### Change in volume per atom, density of states near the Fermi level and distance to the site's neighbours of phosphorus-doped crystals that contain carbon

The table below lists the change in volume per atom, density of states near the Fermi level and distance to the site's neighbours of 6 phosphorus-doped crystals that contain carbon. All values were calculated with HSE06 in the unnamed code.

| crystal | crystal structure | defect | change in volume (%) | DOS within 0.4 eV of the Fermi level (states/eV per atom) | mean distance to neighbours (Å) |
|---|---|---|---|---|---|
| Si6GeC | R3m | P-doped, cell of 32 atoms | −0.260 | 0.09 | 2.072 |
| Si2Ge9C | P3m1 | P-doped, cell of 36 atoms | 0.021 | 0.11 | 2.388 |
| YC2 | I4/mmm | P-doped, cell of 24 atoms | 3.156 | 0.21 | 1.701 |
| NbC | rock salt | P-doped, cell of 54 atoms | 1.685 | 0.30 | 2.408 |
| Ta2GaC | P6_3/mmc | P-doped, cell of 32 atoms | 2.704 | 0.33 | 2.319 |
| Sc2C | CdI2 type | P-doped, cell of 27 atoms | 3.077 | 0.59 | 2.496 |

The density of states near the Fermi level and the change in volume per atom tended to rise together: where the density of states near the Fermi level was higher, the change in volume per atom was usually larger as well. An exception to this tendency was P-doped Ta2GaC: its density of states near the Fermi level was higher than that of P-doped YC2 (0.33 states/eV per atom against 0.21 states/eV per atom), yet its change in volume per atom was smaller (2.704 % against 3.156 %).